Data on maximum zone-centre phonon frequency without LO shift and Young's modulus for crystals that contain rubidium

Calculations with PET-OMat-S in UPET supplied the maximum zone-centre phonon frequency without LO shift and Young's modulus shown here for 13 crystals that contain rubidium. Only the formula is needed for the mean atomic mass, so it is not a result of the calculations.

```
crystal     structure  mean atomic mass (u)  max. phonon at Γ, no LO shift (cm⁻¹)  Young's modulus (GPa)
Cs3RbCl4         Cmmm                 78.25                                138.28                  18.96
Rb2SrPbBr6     P2_1/c                 94.52                                140.50                  16.65
CsRbSn2Br6     P4/mmm                 93.52                                144.22                  21.02
RbK3Na4Se4      P-43m                 50.88                                171.98                   8.56
RbNaNbSe2        P3m1                 71.86                                242.35                  21.01
RbKLa2S4         C2/m                 66.33                                245.36                  53.63
RbLi4La        P6/mmm                 42.02                                285.96                  13.69
RbMg4ScAs4       P2/m                 52.73                                305.86                  76.16
RbLaSi4          Pmmm                 56.12                                458.96                  52.07
RbKCd2F6        Fm-3m                 46.34                                478.75                  57.95
Rb4CuPBr3       P-6m2                 75.12                                507.28                  14.00
RbScCuN2        P-4m2                 44.40                                553.11                  34.99
Rb4CrPtF12       R-3m                 45.38                                617.80                  16.83
```

Among all entries, Rb4CrPtF12 shows the highest maximum zone-centre phonon frequency without LO shift (617.80 cm⁻¹) and Cs3RbCl4 the lowest (138.28 cm⁻¹). Mean atomic mass and maximum zone-centre phonon frequency without LO shift tend to move in opposite directions here: where the mean atomic mass is higher, the maximum zone-centre phonon frequency without LO shift is usually lower. Consider Rb4CuPBr3 and RbK3Na4Se4. Although the mean atomic mass of Rb4CuPBr3 is higher (75.12 u against 50.88 u), its maximum zone-centre phonon frequency without LO shift is higher: 507.28 cm⁻¹ against 171.98 cm⁻¹. RbKCd2F6 is another exception: its mean atomic mass is higher than that of RbLi4La (46.34 u vs. 42.02 u), yet its maximum zone-centre phonon frequency without LO shift is higher (478.75 cm⁻¹ vs. 285.96 cm⁻¹).